**Bulk modulus, effective electron mass and minimum optical phonon frequency across crystals of space group Pm**

Here we turn to 12 crystals of space group Pm. Their bulk modulus, effective electron mass and minimum optical phonon frequency, as calculated with PBEsol in the unnamed code, are listed in the table that follows.

\begin{tabular}{lrrr}
\hline
crystal & bulk modulus (GPa) & electron mass (mₑ) & min. optical phonon at Γ (cm⁻¹) \\
\hline
TaNbV2O10 & 142.89 & 1.290 & 34.31 \\
MgScGaSnN4 & 141.70 & 0.220 & 100.23 \\
Cd4TeSe2S & 50.45 & 0.061 & 28.54 \\
Al3Ga2InSb6 & 51.04 & 0.042 & 33.17 \\
Sc4GaInN6 & 204.71 & 0.436 & 92.54 \\
Zn4TeSe2S & 62.89 & 0.107 & 44.18 \\
Al3Ga2InP6 & 82.24 & 0.342 & 58.75 \\
LaLuY2O6 & 140.87 & 1.130 & 80.87 \\
TaSbO5 & 181.12 & 0.477 & 64.16 \\
Mg4TeSe2S & 45.95 & 0.198 & 45.74 \\
YMgGaSnN4 & 129.31 & 0.173 & 96.60 \\
Si3Ge2PbN8 & 140.95 & 0.425 & 50.55 \\
\hline
\end{tabular}

On the whole, crystals with a higher bulk modulus also tend to have a larger effective electron mass, although the trend is not without exceptions. The tendency does not hold for MgScGaSnN4 and LaLuY2O6. With a higher bulk modulus (141.70 GPa against 140.87 GPa), MgScGaSnN4 still has a smaller effective electron mass (0.220 mₑ against 1.130 mₑ).

Calculations of this type leave open whether all the crystals listed can be made, and some of them have so far existed only on paper.